The table covers 6 crystals of space group Cm. Their mean nearest-neighbour distance and shear modulus were not measured but calculated, using PBE as implemented in VASP 6.6.1.

```
crystal     mean nearest-neighbour distance (Å)  shear modulus (GPa)
Sc2TiSiO7                                 1.790                 57.1
ScAlIn2N4                                 2.020                 59.5
Al3GaIn2P6                                2.411                 41.4
Al2InAsP2                                 2.435                 39.0
Al2GaInSb4                                2.711                 26.1
Mg2CdHgTe4                                2.830                 12.8
```

Where the shear modulus was higher, the mean nearest-neighbour distance was mostly smaller. ScAlIn2N4 and Sc2TiSiO7 did not fit this. The shear modulus of ScAlIn2N4 was higher (59.5 GPa against 57.1 GPa), but its mean nearest-neighbour distance, 2.020 Å, was larger than the 1.790 Å of Sc2TiSiO7. Of all entries, Mg2CdHgTe4 had the largest mean nearest-neighbour distance, at 2.830 Å, and Sc2TiSiO7 the smallest, at 1.790 Å.